# Computed formation energy, density and mean nearest-neighbour distance for crystals that contain tantalum

For 15 crystals that contain tantalum, the table gives the formation energy, density and mean nearest-neighbour distance as calculated with LDA in SIESTA 5.4.2.

| crystal | structure | formation energy (eV/atom) | density (g/cm³) | mean nearest-neighbour distance (Å) |
|---|---|---|---|---|
| Ba2YTaF12 | C222 | -4.1049 | 5.52 | 2.1145 |
| Ba3Ta2SnO9 | P-3m1 | -3.2020 | 7.73 | 2.1599 |
| Li3TaNb2O9 | Cm | -2.9151 | 4.91 | 1.9123 |
| Li7TaO6 | R3 | -2.5311 | 4.34 | 1.8950 |
| Rb3TaO8 | I-42m | -1.8687 | 5.13 | 1.8370 |
| Ta2NbMoS8 | P-6m2 | -1.2873 | 6.24 | 2.4333 |
| ZrTaTeS3 | P3m1 | -1.2771 | 6.70 | 2.5512 |
| Ta2VCN2 | Amm2 | -1.2767 | 11.70 | 1.9859 |
| TaNbW2S8 | Pmm2 | -1.2125 | 7.09 | 2.4173 |
| TaW2SnS8 | Pmm2 | -0.8324 | 6.95 | 2.4373 |
| Ti3TaSi4 | Pm | -0.8021 | 6.35 | 2.4560 |
| TaNbC | P2/m | -0.6062 | 11.77 | 2.1654 |
| HfTa3Si4 | Pmm2 | -0.3685 | 11.06 | 2.6189 |
| Ta6WSi7 | C2/m | -0.1533 | 11.29 | 2.4807 |
| Ta2Ag | CdI2 type | 0.3568 | 15.26 | 2.5958 |

Ta2Ag has the highest density in the table (15.26 g/cm³), and Li7TaO6 has the lowest density (4.34 g/cm³). As a tendency, a higher formation energy is found together with a higher density. One exception is Ba3Ta2SnO9, whose density (7.73 g/cm³) is higher than that of Ta2NbMoS8 (6.24 g/cm³) while its formation energy (-3.2020 eV/atom) is lower than that of Ta2NbMoS8 (-1.2873 eV/atom). For the 4 crystals that contain oxygen, the mean density is 5.53 g/cm³, compared with 9.08 g/cm³ for the rest.